**Computed minimum direct gap, electron affinity and ionisation energy for films with (100) faces**

We calculated the minimum direct gap, electron affinity and ionisation energy of 10 films with (100) faces using r2SCAN+D3(BJ) as implemented in VASP 6.6.1, and the results are collected in the following table. All calculations were carried out on structures that had been relaxed beforehand using PBEsol.

| crystal | crystal structure | film | minimum direct gap (eV) | electron affinity (eV) | ionisation energy (eV) |
|---|---|---|---|---|---|
| MgSiO3(100) | – | 12 Å, O at the surface | 5.479 | 2.76 | 8.08 |
| NaN3(100) | C2/m | 17.7 Å | 4.498 | 1.24 | 5.74 |
| AlGaO3(100) | – | 12 Å, Al at the surface | 3.857 | 3.28 | 7.14 |
| Mg2Si2SO5(100) | – | 12 Å, S at the surface | 3.076 | 3.05 | 6.13 |
| GaInS2(100) | Pmn2_1 | 7.5 Å | 1.787 | 4.40 | 6.11 |
| Be2Cd3TeS4(100) | I-4m2 | 3.9 Å | 1.691 | 2.85 | 4.54 |
| Al2InSbAs2(100) | Imm2 | 8.4 Å | 1.442 | 4.01 | 5.22 |
| Ga3SbAs2(100) | I-4m2 | 4.1 Å | 1.188 | 3.83 | 5.02 |
| Al2Ga2InP5(100) | I-4m2 | 5.9 Å | 0.797 | 5.05 | 5.46 |
| LaZnSbO(100) | – | 8 Å, Sb at the surface | 0.767 | 2.30 | 3.07 |

A higher ionisation energy is mostly found in crystals whose minimum direct gap is also larger. This trend does not hold for every pair, however. Of Be2Cd3TeS4(100) and Al2Ga2InP5(100), Be2Cd3TeS4(100) has the larger minimum direct gap (1.691 eV against 0.797 eV), yet its ionisation energy (4.54 eV) is lower than that of Al2Ga2InP5(100) (5.46 eV). Another case of this kind is NaN3(100), whose minimum direct gap of 4.498 eV exceeds the 3.076 eV of Mg2Si2SO5(100), yet whose ionisation energy of 5.74 eV is lower than the corresponding 6.13 eV. The largest minimum direct gap in the table is found for MgSiO3(100), at 5.479 eV, and the smallest for LaZnSbO(100), at 0.767 eV. Averaged over the 3 crystals that contain antimony, the minimum direct gap is 1.132 eV, compared with 3.026 eV for the others.